The electron affinity, minimum direct gap and ionisation energy shown for the following 12 films with (11-20) faces were obtained by calculation, with LDA as the method and GPAW as the code. The structures used here come from an earlier relaxation with PBE.

```
crystal,crystal structure,film,electron affinity (eV),minimum direct gap (eV),ionisation energy (eV)
CdZnS2(11-20),R3m,4.0 Å,3.92,2.429,6.351
ZnBeO2(11-20),P3m1,4.5 Å,3.99,2.621,6.564
InBP2(11-20),–,"7 Å, P at the surface",4.53,0.929,5.067
AlGaIn2P4(11-20),P3m1,10.1 Å,4.08,1.444,5.528
B3SbP2(11-20),P3m1,6.8 Å,4.86,0.424,5.098
BN(11-20),wurtzite,11.5 Å,3.14,4.168,7.010
CdSnSb2(11-20),R3m,4.7 Å,4.31,0.712,5.004
InAlSb2(11-20),R3m,9.1 Å,3.96,0.986,4.822
Pb2TeSe(11-20),R-3m,9.0 Å,3.88,1.012,4.879
Ga2SbP(11-20),–,"8 Å, Sb at the surface",4.16,1.131,5.175
BeGeAsP(11-20),R3m,3.8 Å,4.64,1.366,5.770
MgCdTe2(11-20),R3m,4.6 Å,3.48,2.406,5.886
```

At 4.86 eV, the electron affinity of B3SbP2(11-20) is the largest in the set. At the other end is BN(11-20), with 3.14 eV. Crystals with a larger electron affinity tend to have a smaller minimum direct gap.

The trend does not hold for ZnBeO2(11-20) and Pb2TeSe(11-20). Although ZnBeO2(11-20) has a larger electron affinity (3.99 eV versus 3.88 eV), its minimum direct gap is larger, at 2.621 eV compared with 1.012 eV. The crystals ZnBeO2(11-20) and InAlSb2(11-20) have nearly the same electron affinity (3.99 eV and 3.96 eV), but clearly different values of the minimum direct gap: 2.621 eV and 0.986 eV.